**Computed work function and density of states near the Fermi level of selected films with (110) faces**

We report calculated work function and density of states near the Fermi level for 9 films with (110) faces. Calculations used LDA in Quantum ESPRESSO. Crystal structures were relaxed beforehand with r2SCAN.

```
crystal,crystal structure,film,work function (eV),DOS within 0.2 eV of the Fermi level (states/eV per atom)
Ta(110),bcc,13.9 Å,4.96,1.32
TiMoN(110),I4_1md,7.4 Å,3.82,0.89
TiH2(110),fluorite,13.9 Å,3.57,0.54
LiRh2As(110),Heusler,8.3 Å,4.35,0.54
MgIr2Si(110),Heusler,8.4 Å,4.76,0.50
NiSi(110),P2_13,9.5 Å,4.92,0.41
TaMoN(110),P4/nmm,10.8 Å,4.12,0.39
LaB6(110),Pm-3m,8.8 Å,5.09,0.31
TiRu2Si(110),Heusler,18.9 Å,4.68,0.26
```

Work function varies independently of density of states near the Fermi level across the listed crystals, as far as the table shows. The density of states near the Fermi level of Ta(110), 1.32 states/eV per atom, is the maximum of the set. The minimum, 0.26 states/eV per atom, belongs to TiRu2Si(110).